Computed density and volume per atom for crystals that contain boron

Listed below are the density and volume per atom of 9 crystals that contain boron, as calculated in SIESTA with vdW-DF-C09. It should be kept in mind that the mean atomic mass follows from the formula and is therefore not an outcome of the calculations.

\begin{tabular}{lrrr}
\hline
crystal & density (g/cm³) & volume per atom (Å³) & mean atomic mass (u) \\
\hline
AlBSb2 (C2/m) & 5.168 & 22.59 & 70.33 \\
BSbN2 (R3m) & 6.108 & 10.91 & 40.15 \\
GaBSbN (R3m) & 5.842 & 15.37 & 54.08 \\
GaBSbN (Pmm2) & 5.420 & 16.57 & 54.08 \\
GaBSb2 (R3m) & 5.719 & 23.52 & 81.01 \\
AlBP2 (P-4m2) & 2.568 & 16.12 & 24.93 \\
GaBAs2 (R3m) & 5.187 & 18.44 & 57.59 \\
AlB3P4 (P-43m) & 2.702 & 14.08 & 22.91 \\
AlBAs2 (C2/m) & 4.376 & 17.80 & 46.91 \\
\hline
\end{tabular}

A tendency can be observed for the volume per atom to be larger in crystals whose mean atomic mass is higher, though not without exceptions. The tendency does not hold for GaBSbN (R3m) and AlBAs2. The mean atomic mass is 54.08 u for GaBSbN (R3m) and 46.91 u for AlBAs2, but the volume per atom of GaBSbN (R3m), 15.37 Å³, is smaller than the 17.80 Å³ of AlBAs2.